**Minimum direct gaps across crystals of space group Cmmm**

This brief covers 10 crystals of space group Cmmm. The minimum direct gaps in the table come from my LDA calculations in FLEUR MaX-R8.1. Before these calculations, all structures were relaxed with PBEsol. The mean atomic mass needs no calculation. It is fixed by the formula.

```
crystal,mean atomic mass (u),minimum direct gap (eV)
Mg5ZnO6,23.57,3.816
BaCa2Ti3O9,33.67,1.994
Si3SnO8,27.58,3.321
ScAlGa2N4,33.43,0.362
VInO4,38.29,0.560
BaSr2Ti3O9,40.01,1.963
Y2ScAlN4,38.22,0.283
GeTeO4,44.04,1.618
SiGeSn2O8,38.84,1.368
LaTaO4,63.98,2.707
```

Mg5ZnO6 has the largest minimum direct gap here (3.816 eV), while Y2ScAlN4 has the smallest (0.283 eV). In this table, the minimum direct gap and the mean atomic mass show no clear relation.